Using MACE 0.3.16 with MACE-MPA-0, the mean nearest-neighbour distance, density and formation energy were calculated for 15 crystals that contain scandium, and the results are collected below.

```
crystal     structure  mean nearest-neighbour distance (Å)  density (g/cm³)  formation energy (eV/atom)
ScTaSbP         P-6m2                               2.6128            7.982                     -0.8067
ScBi3S2O4        Amm2                               2.3667            7.738                     -1.5261
ScCo5          P6/mmm                               2.4588            7.208                     -0.1061
LaScTaNbO8         P2                               1.9860            6.150                     -3.2722
YSc3In2N6        C2/m                               2.2891            5.926                     -1.1310
GdScO3           Pmm2                               2.1725            5.671                     -3.3714
YSc2BiO6        P-6m2                               2.1313            5.592                     -3.0741
Sc3TaO7        C222_1                               2.0293            5.392                     -3.4268
ScCu3S3           R-3                               2.3412            4.744                     -0.7852
ScIn3Fe2S8       R-3m                               2.4146            4.181                     -0.6714
Sc3Al2N5         C2/m                               2.1296            4.159                     -1.5878
Sc2ZnSiO6       P-6m2                               1.8804            4.049                     -2.7899
NaScZr2O6        Amm2                               2.0513            3.937                     -3.1119
MgScNO         P4/mmm                               2.1941            3.814                     -2.3271
RbMg4ScAs4       P2/m                               2.7178            3.625                     -0.6546
```

Among the crystals listed, RbMg4ScAs4 has the largest mean nearest-neighbour distance (2.7178 Å) and Sc2ZnSiO6 the smallest (1.8804 Å). Mean nearest-neighbour distance and formation energy broadly go together in this set, with a larger mean nearest-neighbour distance usually matched by a higher formation energy. The tendency does not hold for GdScO3 compared with Sc2ZnSiO6. Although the mean nearest-neighbour distance of GdScO3 is larger, 2.1725 Å as opposed to 1.8804 Å, its formation energy of -3.3714 eV/atom is lower than the -2.7899 eV/atom of Sc2ZnSiO6. Although their mean nearest-neighbour distance is almost equal, at 2.1313 Å for YSc2BiO6 and 2.1296 Å for Sc3Al2N5, the two differ markedly in formation energy: -3.0741 eV/atom against -1.5878 eV/atom.

These results do not indicate whether each crystal can actually be prepared. Some of the crystals exist only in calculations.